### On the mean nearest-neighbour distance, density, lattice parameter c and band gap of crystals of space group I-42m that contain tin

For 10 crystals of space group I-42m that contain tin, the mean nearest-neighbour distance, density, lattice parameter c and band gap were calculated with PBEsol using CP2K, and the results are gathered in the following table.

```
crystal     mean nearest-neighbour distance (Å)  density (g/cm³)    c (Å)  band gap (eV)
CoAg2SnS4                                  2.32             4.93  11.6007          0.000
Cu2HgSnSe4                                 2.47             6.38  11.5497          0.000
CdCu2SnSe4                                 2.47             5.65  11.5273          0.000
Si3Ge4Sn                                   2.45             4.33  11.4650          0.342
Li2CoSnS4                                  2.32             3.22  11.3282          0.313
HfSn3O8                                    2.05             7.83  10.8244          1.470
ZrHf2SnO8                                  2.04             8.63  10.4634          3.542
Hf3SnO8                                    2.04             9.76  10.4351          3.568
ZnGa2SnN4                                  2.00             6.24   9.3946          0.635
NaLaSn2O6                                  2.17             6.18   8.3263          1.460
```

Looking across the table, the mean nearest-neighbour distance is mostly smaller where the band gap is larger, even if this does not hold for every pair of crystals. HfSn3O8 runs against this tendency: its band gap of 1.470 eV is larger than that of ZnGa2SnN4 (0.635 eV), yet its mean nearest-neighbour distance, 2.05 Å, is larger than the 2.00 Å found for ZnGa2SnN4. The mean band gap is 2.860 eV among the 3 crystals that contain hafnium and 0.393 eV among those that do not.